## Record of effective electron mass, band gap and effective hole mass for crystals that contain oxygen

For 10 crystals that contain oxygen, the effective electron mass, band gap and effective hole mass were calculated with PBEsol using GPAW 26.7.0. The results are tabulated below. With PBEsol, calculated band gaps usually came out smaller than measured values. These calculations did not show whether all of these crystals can be made. Some of them exist only on paper.

| crystal | electron mass (mₑ) | band gap (eV) | hole mass (mₑ) |
|---|---|---|---|
| PtGeO3 (Cc) | 0.784 | 0.39 | 1.804 |
| Pb2SbPO6 (Pmm2) | 0.357 | 0.71 | 1.403 |
| Hf2ZnHgO6 (R3) | 0.350 | 1.71 | 1.415 |
| Al3Cu2AgO6 (C2/m) | 0.623 | 1.71 | 1.405 |
| Zr3GeO8 (C2/m) | 0.627 | 2.22 | 2.051 |
| Ba4ZrHfTi2O12 (I4/mmm) | 0.594 | 2.29 | 1.213 |
| Ba2Nb2O7 (Cmc2_1) | 0.875 | 2.62 | 2.561 |
| Zn3CdSe4O12 (P-1) | 0.642 | 3.39 | 2.564 |
| P2Te2O9 (Cc) | 2.321 | 3.65 | 2.431 |
| ZnSeO3 (Pbca) | 0.964 | 4.04 | 2.640 |

The table showed a tendency for the effective hole mass to be larger in crystals whose effective electron mass was larger. Ba4ZrHfTi2O12 and Hf2ZnHgO6 were one exception. Although Ba4ZrHfTi2O12 had the larger effective electron mass (0.594 mₑ, against 0.350 mₑ for Hf2ZnHgO6), its effective hole mass of 1.213 mₑ was smaller than the 1.415 mₑ of Hf2ZnHgO6. Another exception was found for P2Te2O9 and Zn3CdSe4O12. P2Te2O9 showed a larger effective electron mass than Zn3CdSe4O12, 2.321 mₑ against 0.642 mₑ, while its effective hole mass was smaller, 2.431 mₑ against 2.564 mₑ. The effective hole mass of Al3Cu2AgO6 (1.405 mₑ) differed clearly from that of Zr3GeO8 (2.051 mₑ), even though their effective electron mass was nearly equal (0.623 mₑ and 0.627 mₑ). P2Te2O9 came out with the largest effective electron mass (2.321 mₑ), while Hf2ZnHgO6 had the smallest effective electron mass (0.350 mₑ).